**A comparison of volume per atom, formation energy and lattice parameter c across crystals of space group P2/c that contain oxygen**

The table below lists the volume per atom, formation energy and lattice parameter c of 9 crystals of space group P2/c that contain oxygen, as calculated with SevenNet-0+D3(BJ) in SevenNet. It should be kept in mind that the mean atomic mass is determined by the formula, not by the calculations.

| crystal | mean atomic mass (u) | volume per atom (Å³) | formation energy (eV/atom) | c (Å) |
|---|---|---|---|---|
| ScTaO4 | 48.32 | 11.8 | -3.29 | 5.14 |
| HfTi3O8 | 37.51 | 12.2 | -3.21 | 5.64 |
| YNbO4 | 40.97 | 12.4 | -3.17 | 5.35 |
| ScNbO4 | 33.64 | 11.8 | -3.09 | 5.13 |
| TiSiO4 | 23.32 | 10.0 | -2.86 | 5.15 |
| MgNb2O6 | 34.01 | 11.7 | -2.62 | 5.11 |
| NbInO4 | 45.29 | 12.4 | -2.24 | 5.19 |
| NbTlO4 | 60.21 | 12.9 | -1.83 | 5.27 |
| H8C13O | 8.19 | 9.1 | -0.09 | 7.05 |

The formation energy and the lattice parameter c show no discernible correlation here. The 5 crystals that contain niobium have a mean lattice parameter c of 5.21 Å, compared with 5.75 Å for the remainder. Of the crystals listed, H8C13O has the largest lattice parameter c, at 7.05 Å, and MgNb2O6 the smallest lattice parameter c, at 5.11 Å.